This brief covers 11 crystals of space group P3m1. The shear modulus, elastic constant C33, elastic constant C44 and maximum zone-centre phonon frequency without LO shift in the table come from my MACE-MPA-0 calculations in MACE.

\begin{tabular}{lrrrr}
\hline
crystal & shear modulus (GPa) & C33 (GPa) & C44 (GPa) & max. phonon at Γ, no LO shift (cm⁻¹) \\
\hline
Ti3Nb3C2N4 & 138.27 & 386.3 & 175.8 & 606.3 \\
Co3Ni2Ru & 98.97 & 372.8 & 80.0 & 256.0 \\
VMoSiC & 73.88 & 260.8 & 75.1 & 555.2 \\
CuRu & 82.97 & 302.2 & 71.3 & 236.4 \\
LaEuO3 & 36.02 & 121.7 & 50.6 & 418.2 \\
InB5Sb4P2 & 42.06 & 190.5 & 35.5 & 602.7 \\
Al2CS & 55.71 & 185.6 & 34.5 & 705.5 \\
Si3Ge2Sn & 32.09 & 124.8 & 28.8 & 371.1 \\
InBP2 & 23.44 & 181.8 & 21.8 & 584.3 \\
InAuSb2 & 9.84 & 62.6 & 5.6 & 164.1 \\
CaZn5O6 & 15.67 & 176.3 & 3.4 & 548.3 \\
\hline
\end{tabular}

Ti3Nb3C2N4 has the highest shear modulus here (138.27 GPa), while InAuSb2 has the lowest (9.84 GPa). The elastic constant C44 and the shear modulus tend to rise together in this table. I note an exception in LaEuO3 and Al2CS. The elastic constant C44 is 50.6 GPa for LaEuO3 and 34.5 GPa for Al2CS, and the shear modulus is 36.02 GPa and 55.71 GPa, so the shear modulus of LaEuO3 is lower.